Listed below are 9 crystals of three elements together with their volume per atom, band gap and maximum zone-centre phonon frequency without LO shift, as calculated with PBEsol in VASP.

| crystal | structure | volume per atom (Å³) | band gap (eV) | max. phonon at Γ, no LO shift (cm⁻¹) |
|---|---|---|---|---|
| GaBO3 | R-3c | 8.6 | 4.16 | 1232.23 |
| ZnCO3 | R-3c | 9.3 | 3.61 | 1404.26 |
| LiNO3 | R-3c | 9.4 | 3.03 | 1410.22 |
| CaSO4 | I4_1/a | 11.3 | 6.09 | 1092.22 |
| RbWO3 | cubic perovskite | 12.5 | 0.00 | 564.71 |
| NaLiS | P4/nmm | 17.2 | 3.10 | 444.91 |
| MgSc2Tl | Heusler | 22.0 | 0.00 | 250.23 |
| ScAlAs2 | P3m1 | 25.4 | 1.46 | 324.72 |
| Ba2IN | R-3m | 31.1 | 0.99 | 332.00 |

The maximum zone-centre phonon frequency without LO shift is highest for LiNO3 (1410.22 cm⁻¹) and lowest for MgSc2Tl (250.23 cm⁻¹). As a rule, crystals with a larger volume per atom tend to have a lower maximum zone-centre phonon frequency without LO shift, though the tendency is not strict.

A counterexample is provided by LiNO3 and GaBO3. With a volume per atom of 9.4 Å³, LiNO3 lies above GaBO3 at 8.6 Å³, but its maximum zone-centre phonon frequency without LO shift, at 1410.22 cm⁻¹, is higher than the 1232.23 cm⁻¹ found for GaBO3. The pair of Ba2IN and MgSc2Tl also runs against the trend. The volume per atom of Ba2IN is larger, at 31.1 Å³ compared with 22.0 Å³ for MgSc2Tl, but its maximum zone-centre phonon frequency without LO shift of 332.00 cm⁻¹ is higher than the 250.23 cm⁻¹ found for MgSc2Tl. If we separate out the 5 crystals that contain oxygen, their mean maximum zone-centre phonon frequency without LO shift comes to 1140.73 cm⁻¹, while the rest average 337.97 cm⁻¹.